The table below lists the longitudinal speed of sound, minimum optical phonon frequency and elastic constant C12 of 11 crystals of the Cu3Au type, all calculated with LDA in VASP.

```
crystal  longitudinal speed of sound (km/s)  min. optical phonon at Γ (cm⁻¹)  C12 (GPa)
YAl3                                   6.76                              184         41
YPb3                                   2.72                               69         58
LaGe3                                  4.52                              -52         58
Al3Cu                                  6.17                              109         65
HfAl3                                  5.67                              203         76
Ti3Hg                                  4.96                              146        114
Ag3Hg                                  3.63                               92        117
Al3Rh                                  6.42                              142        119
Pd3Pb                                  4.32                               98        151
Ni3Pd                                  5.97                              174        198
FeNi3                                  6.54                              210        200
```

The longitudinal speed of sound and the minimum optical phonon frequency tend to rise together: a higher longitudinal speed of sound mostly goes with a higher minimum optical phonon frequency. One case running against this is Al3Rh, whose longitudinal speed of sound (6.42 km/s) exceeds that of HfAl3 (5.67 km/s) while its minimum optical phonon frequency (142 cm⁻¹) is lower than that of HfAl3 (203 cm⁻¹). Another counter-example is given by LaGe3 and Ag3Hg. Although LaGe3 has a higher longitudinal speed of sound (4.52 km/s, against 3.63 km/s for Ag3Hg), its minimum optical phonon frequency of -52 cm⁻¹ is lower than the 92 cm⁻¹ found for Ag3Hg. The minimum optical phonon frequency ranges from -52 cm⁻¹ for LaGe3 up to 210 cm⁻¹ for FeNi3. The phonon frequencies are listed below. Bear in mind that a negative value represents an imaginary frequency, so a structure with one is not stable in this form.